Using CP2K 2026.2 with PBE, we calculated the minimum direct gaps of 13 crystals that contain oxygen. The table summarizes the values. The structures used here come from an earlier relaxation with r2SCAN. The mean atomic mass is taken from the formula of each crystal and was not calculated.

| crystal | structure | mean atomic mass (u) | minimum direct gap (eV) |
|---|---|---|---|
| LaYScAlO6 | R3 | 39.57 | 4.519 |
| SiGeO4 | Pmma | 27.45 | 4.099 |
| SiGe3O8 | C2 | 31.16 | 3.884 |
| MgZrO3 | Cm | 32.71 | 3.025 |
| CaTi2O5 | Cmcm | 26.98 | 2.906 |
| ZrAl2PbO6 | P4/mmm | 44.84 | 2.719 |
| ZrTiO4 | Pmma | 33.85 | 2.202 |
| ZrHfSi2O8 | Pmmm | 37.82 | 1.897 |
| HfTiGe2O6 | P4/mmm | 46.76 | 1.768 |
| BaSn2PbO6 | P4/mmm | 67.79 | 1.583 |
| SnO2 | fluorite | 50.24 | 1.496 |
| Au2O3 | Fdd2 | 88.39 | 1.207 |
| Y2WO6 | Cmce | 50.85 | 0.745 |

The largest minimum direct gap in the table belongs to LaYScAlO6 (4.519 eV), and the smallest belongs to Y2WO6 (0.745 eV). In most cases, a larger minimum direct gap goes together with a lower mean atomic mass. Compare LaYScAlO6 and CaTi2O5: the minimum direct gap is larger for LaYScAlO6 (4.519 eV as opposed to 2.906 eV), yet the mean atomic mass of LaYScAlO6 is higher, at 39.57 u against 26.98 u.